### Crystals that contain lead, calculated net spin moment per atom, formation energy and mean nearest-neighbour distance

7 crystals that contain lead. Columns: net spin moment per atom, formation energy and mean nearest-neighbour distance. Values calculated with PBE, run in the unnamed code. Note on mean atomic mass: derived from the formula only.

| crystal | structure | net moment per atom (μB) | mean atomic mass (u) | formation energy (eV/atom) | mean nearest-neighbour distance (Å) |
|---|---|---|---|---|---|
| Fe3Pb | Fm-3m | 1.74 | 93.68 | 0.434 | 2.661 |
| CrTl2Pb2O6 | I4/mmm | 0.12 | 88.29 | −1.019 | 2.238 |
| TiNbPb2O6 | P4/mmm | 0.01 | 65.12 | −2.146 | 2.156 |
| BaSrRuPbO6 | I-4 | 0.24 | 62.92 | −1.728 | 2.146 |
| Fe2SnPbO6 | P4/mmm | 0.68 | 53.36 | −1.078 | 2.081 |
| ZrTi2PbO6 | P4/mmm | 0.14 | 49.02 | −2.348 | 2.085 |
| LiTiPbH6 | F-43m | 0.06 | 29.78 | 0.122 | 1.933 |

- The largest mean nearest-neighbour distance belongs to Fe3Pb (2.661 Å) and the smallest to LiTiPbH6 (1.933 Å).
- Crystals with a larger mean nearest-neighbour distance mostly have a higher mean atomic mass as well.
- Exception: ZrTi2PbO6 has the larger mean nearest-neighbour distance (2.085 Å vs 2.081 Å for Fe2SnPbO6), but its mean atomic mass is lower (49.02 u vs 53.36 u).